This table collects the calculated minimum direct gap and ionisation energy of 16 films that contain aluminium. The unnamed code serves for all calculations, which use r2SCAN. The crystal structures come from a prior relaxation with PBEsol.

```
crystal            crystal structure    film  minimum direct gap (eV)  ionisation energy (eV)
Al5As2P3(100)                   Imm2   3.9 Å                     2.52                   6.135
Ga3AlN4(010)                      Cm   4.7 Å                     1.87                   5.751
AlGaIn2As4(010)                   Cm   4.2 Å                     2.14                   5.472
ScAl2InN4(11-20)                P3m1   6.6 Å                     1.87                   4.982
AlIn2SbP2(100)                  Imm2  10.5 Å                     1.32                   5.133
AlInAs2(11-20)                   R3m  10.4 Å                     1.45                   5.360
GaAlAs2(11-20)                   R3m   6.0 Å                     0.66                   5.415
NbAlO4(010)                     Pnc2   6.9 Å                     3.24                   7.883
Al4SbP3(11-20)                   R3m   8.0 Å                     1.41                   5.398
AlIn2Cu3O6(010)                 C2/m   9.5 Å                     0.51                   4.093
AlAgS2(11-20)                   P3m1   5.2 Å                     1.58                   5.632
AlIn4Sb2P3(11-20)                R3m   4.3 Å                     2.02                   5.424
AlBiO3(11-20)                    R3c   8.0 Å                     2.63                   5.871
AlBP2(010)                        Cm   6.6 Å                     1.09                   5.397
Al3InAs4(010)                     Cm   8.2 Å                     1.98                   5.646
AlGa2BAs4(11-20)                P3m1   7.7 Å                     1.59                   5.365
```

NbAlO4(010) has the largest minimum direct gap in the table (3.24 eV), and AlIn2Cu3O6(010) has the smallest minimum direct gap (0.51 eV). A larger minimum direct gap mostly goes with a higher ionisation energy in this set. The trend does not hold for ScAl2InN4(11-20) and GaAlAs2(11-20). Although the minimum direct gap of ScAl2InN4(11-20) is larger (1.87 eV against 0.66 eV), its ionisation energy is lower (4.982 eV against 5.415 eV).